## Computed densities of states near the Fermi level for a set of crystals of two elements

Calculated values of the densities of states near the Fermi level are presented for 20 crystals of two elements. The calculations were carried out with GPAW 26.7.0 at the PBEsol level. All structures had been optimised with r2SCAN before the present calculations. The mean atomic mass requires no calculation, as it is fixed by the chemical formula.

| crystal | structure | DOS within 0.2 eV of the Fermi level (states/eV per atom) | mean atomic mass (u) |
|---|---|---|---|
| BaAu5 | P6/mmm | 0.362 | 187.0 |
| LiHg3 | P6_3/mmc | 0.298 | 152.2 |
| In5Hg | P-6m2 | 0.447 | 129.1 |
| Ta3As5 | Pmmm | 0.548 | 114.7 |
| Cu3Pb | Pmmn | 0.280 | 99.5 |
| GeSn | Fmmm | 0.377 | 95.7 |
| GeSn | NiAs type | 0.524 | 95.7 |
| InCu | P-3m1 | 0.356 | 89.2 |
| WP2 | Cmc2_1 | 0.183 | 81.9 |
| Zr2Ni | I4/mcm | 1.065 | 80.4 |
| Cu3Sn | Pmmn | 0.257 | 77.3 |
| IrO2 | rutile | 0.485 | 74.7 |
| Cu3Ag | Pmmn | 0.324 | 74.6 |
| Zn2Ge | antifluorite | 0.208 | 67.8 |
| SrCu5 | P6/mmm | 0.480 | 67.6 |
| CoCu7 | P-6m2 | 0.751 | 63.0 |
| AlCu | P4/mmm | 0.291 | 45.3 |
| Fe2O3 | R-3c | 1.281 | 31.9 |
| SnC5 | P3m1 | 0.160 | 29.8 |
| SiC | Pmm2 | 0.150 | 20.0 |

The data provide no clear evidence of a correlation between the mean atomic mass and the density of states near the Fermi level. The highest density of states near the Fermi level in the table belongs to Fe2O3 (1.281 states/eV per atom), and the lowest to SiC (0.150 states/eV per atom). Despite an almost identical mean atomic mass, at 81.9 u for WP2 and 80.4 u for Zr2Ni, the two crystals differ markedly in density of states near the Fermi level: 0.183 states/eV per atom against 1.065 states/eV per atom.